This table holds calculated values of the density of states near the Fermi level and defect formation energy for 18 point defects in crystals that contain selenium. All calculations used PBE+D3(BJ) and were run in VASP 6.6.1.

| crystal | crystal structure | defect | DOS within 0.4 eV of the Fermi level (states/eV per atom) | defect formation energy (eV) |
|---|---|---|---|---|
| TaMo3Se2S6 | Imm2 | Se vacancy, cell of 23 atoms | 0.305 | 3.0 |
| GeSnSe4 | P-3m1 | Sn-on-Se antisite (next to 3 Sn), cell of 24 atoms | 0.365 | 0.1 |
| TaWSe2S2 | P3m1 | W vacancy, cell of 23 atoms | 0.633 | 5.2 |
| TaPtSe2S2 | P-3m1 | O interstitial, cell of 25 atoms | 0.292 | -0.2 |
| TiMoSe3S | P3m1 | S vacancy, cell of 23 atoms | 0.371 | 3.7 |
| TaW3SeS7 | P3m1 | S vacancy (site 5 of 7), cell of 35 atoms | 0.212 | 3.7 |
| PtSe2 | CdI2 type | Se-on-Pt antisite, −1.5% biaxial strain in the (0001) plane, cell of 27 atoms | 0.261 | 2.1 |
| Pt4Te3Se5 | P3m1 | Pt-on-Te antisite (site 2 of 3), cell of 36 atoms | 0.309 | 1.2 |
| TaSnSe4 | P-3m1 | Sn interstitial, cell of 25 atoms | 0.330 | 0.7 |
| NbSnSeS3 | P3m1 | Nb interstitial, cell of 25 atoms | 0.538 | -0.3 |
| Hf2Te2SeS | Cm | Te interstitial, cell of 37 atoms | 0.184 | 2.0 |
| Pt3Se4S2 | P-3m1 | H interstitial, cell of 37 atoms | 0.247 | 0.6 |
| Pt5Se8S2 | P-3m1 | Pt-on-Se antisite (site 2 of 4), cell of 45 atoms | 0.224 | 0.9 |
| ZrHf2Te3Se3 | P3m1 | Hf vacancy (site 2 of 2), cell of 35 atoms | 0.290 | 4.7 |
| NbTeSe | P3m1 | Nb interstitial, cell of 37 atoms | 0.563 | -1.0 |
| Pt2Se3S | P-3m1 | S interstitial, cell of 37 atoms | 0.239 | 1.5 |
| Hf3TeSe4S | P3m1 | Se vacancy (site 2 of 4), cell of 35 atoms | 0.290 | 4.0 |
| Pd2Te2SeS | P3m1 | Pd vacancy (next to 6 Te), cell of 35 atoms | 0.477 | 1.7 |

For these crystals, knowing the density of states near the Fermi level tells you little about the defect formation energy. At the top of the range in density of states near the Fermi level sits the W vacancy in TaWSe2S2 with 0.633 states/eV per atom, and at the bottom the Te interstitial in Hf2Te2SeS with 0.184 states/eV per atom.

Only neutral defects are considered, and any atom added or removed is exchanged with its pure element.